**Calculated electron affinity and band gap for sheets that contain sulfur**

The table below lists the electron affinity and band gap of 9 sheets that contain sulfur, all calculated with PBE+D3 in CP2K 2026.2. Before these calculations, the structures had been relaxed with a different method, PBE+D3(BJ).

| crystal | form | electron affinity (eV) | band gap (eV) |
|---|---|---|---|
| In2S3 | 2 layers | 6.0 | 0.8 |
| SnS2 | single layer | 5.4 | 1.6 |
| SnSeS | 3 layers | 5.3 | 0.8 |
| GaInS2 | 4 layers | 4.6 | 1.2 |
| CaBiS2F | single layer | 4.2 | 0.7 |
| Ga2SeS | single layer | 3.8 | 2.2 |
| GaS | single layer | 3.8 | 2.5 |
| As2S3 | 2 layers | 3.7 | 1.7 |
| SiS2 | 3 layers | 3.4 | 3.1 |

On the whole, crystals with a larger band gap have a smaller electron affinity, though there are exceptions. SnS2 does not fit this tendency: its band gap is larger than that of CaBiS2F (1.6 eV against 0.7 eV), yet its electron affinity is larger (5.4 eV against 4.2 eV).